**Table of substitution energy and change in volume per atom for point defects in crystals that contain aluminium**

The table lists 13 point defects in crystals that contain aluminium with their substitution energy and change in volume per atom. All values were calculated with SevenNet-l3i5 in SevenNet 0.13.0.

<table>
<tr><th>crystal</th><th>crystal structure</th><th>defect</th><th>substitution energy (eV)</th><th>change in volume (%)</th></tr>
<tr><td>AlB3As2P2</td><td>R3m</td><td>Se-doped, cell of 32 atoms</td><td>-0.1</td><td>0.091</td></tr>
<tr><td>Al5Ni2</td><td>P6_3/mmc</td><td>Pt-doped, cell of 28 atoms</td><td>-0.8</td><td>3.463</td></tr>
<tr><td>TaAl4Ir5</td><td>P4/mmm</td><td>Nb-doped, cell of 40 atoms</td><td>0.2</td><td>-0.015</td></tr>
<tr><td>GaAlP2</td><td>R3m</td><td>Te-doped, +4.5% biaxial strain in the (0001) plane, cell of 28 atoms</td><td>0.0</td><td>1.255</td></tr>
<tr><td>Al3GaO6</td><td>Cm</td><td>Ge-doped, cell of 40 atoms</td><td>2.1</td><td>0.688</td></tr>
<tr><td>AlGa2In3P6</td><td>C2</td><td>Sn-doped, cell of 36 atoms</td><td>0.3</td><td>0.013</td></tr>
<tr><td>Al3InAs4</td><td>I4/mmm</td><td>Cd-doped, cell of 32 atoms</td><td>0.0</td><td>4.895</td></tr>
<tr><td>AlCuPt2</td><td>P4/mmm</td><td>Au-doped, cell of 32 atoms</td><td>0.6</td><td>1.422</td></tr>
<tr><td>SrAlSi</td><td>P-6m2</td><td>In-doped, cell of 24 atoms</td><td>0.4</td><td>1.355</td></tr>
<tr><td>Al6CoNi</td><td>P-6m2</td><td>Pt-doped, cell of 32 atoms</td><td>-1.2</td><td>1.189</td></tr>
<tr><td>SrAl2Si2</td><td>P-3m1</td><td>In-doped, cell of 30 atoms</td><td>0.8</td><td>2.191</td></tr>
<tr><td>Al2CuO4</td><td>spinel</td><td>Ge-doped, cell of 28 atoms</td><td>3.0</td><td>1.675</td></tr>
<tr><td>AlAs</td><td>wurtzite</td><td>Be-doped, cell of 36 atoms</td><td>0.7</td><td>-1.553</td></tr>
</table>

The substitution energy ranges from -1.2 eV for Pt-doped Al6CoNi to 3.0 eV for Ge-doped Al2CuO4. No clear pattern connects the substitution energy with the change in volume per atom in this table.

The defects are neutral. Their energies are for atoms exchanged with the pure elements.